### Crystals of space group P6_3/mmc that contain sulfur: effective hole mass and band gap

Here are calculated values for 9 crystals of space group P6_3/mmc that contain sulfur, covering effective hole mass and band gap, obtained with r2SCAN using VASP 6.6.1. The mean atomic mass is included for reference and follows from the formula, not from any calculation.

```
crystal  hole mass (mₑ)  band gap (eV)  mean atomic mass (u)
Cs3AuS             3.56           2.03                 125.6
Cs3CuS             3.42           1.95                  98.9
NaS                1.02           1.65                  27.5
BaPtS3             0.79           0.92                  85.7
BaPdS3             0.74           0.33                  68.0
GaCuS2             0.64           0.78                  49.3
ScTlS2             0.35           1.21                  78.4
PbS                0.30           1.73                 119.6
GaInS3             0.12           0.34                  56.1
```

On the whole, a larger band gap goes along with a higher mean atomic mass in this set. One pair that goes against the trend is NaS and BaPdS3. The band gap is 1.65 eV for NaS and 0.33 eV for BaPdS3, while the mean atomic mass is 27.5 u and 68.0 u, so the mean atomic mass of NaS is lower despite its larger band gap. Of all the entries, Cs3AuS shows the largest band gap (2.03 eV) and BaPdS3 the smallest (0.33 eV).